Here 6 crystals of space group Amm2 that contain silicon appear with their Fermi velocity, lattice parameter a and lattice parameter b, each computed with PBEsol using the unnamed code.

```
crystal  mean Fermi velocity (×10⁵ m/s)   a (Å)   b (Å)
SrZrSi2                            3.98  3.7702  4.0457
CaZrSi2                            4.10  3.7234  4.0509
La2ZnSi                            2.37  4.1116  4.3614
La2AlSi                            2.60  4.0820  4.4951
La2SiGe                            3.07  4.0000  4.5295
La2InSi                            2.29  4.2186  4.5984
```

Sorting by the Fermi velocity gives exactly the reverse of the order by the lattice parameter a, without exception. The Fermi velocity peaks at 4.10 ×10⁵ m/s for CaZrSi2 and bottoms out at 2.29 ×10⁵ m/s for La2InSi.